The following minimum direct gaps of 6 crystals that contain magnesium come from calculations I ran in VASP 6.6.1 with B3PW91. The crystal structures were relaxed beforehand with HSE06. The mean atomic mass is not a calculated result but follows directly from the formula.

| crystal | structure | minimum direct gap (eV) | mean atomic mass (u) |
|---|---|---|---|
| MgNbVO6 | Cm | 4.5 | 29 |
| MgTaVO6 | Cm | 4.3 | 39 |
| MgVPO6 | Cm | 4.2 | 22 |
| MgCdS2 | P3m1 | 3.4 | 50 |
| MgCu2GeSe4 | I-4 | 1.7 | 67 |
| MgVSbO6 | Cm | 3.8 | 33 |

Where the minimum direct gap is larger, the mean atomic mass tends to be lower. MgNbVO6 and MgVPO6 go against this: MgNbVO6 has the larger minimum direct gap of the two (4.5 eV against 4.2 eV), yet its mean atomic mass is higher (29 u against 22 u). At the top end of minimum direct gap is MgNbVO6 with 4.5 eV. At the bottom end is MgCu2GeSe4 with 1.7 eV.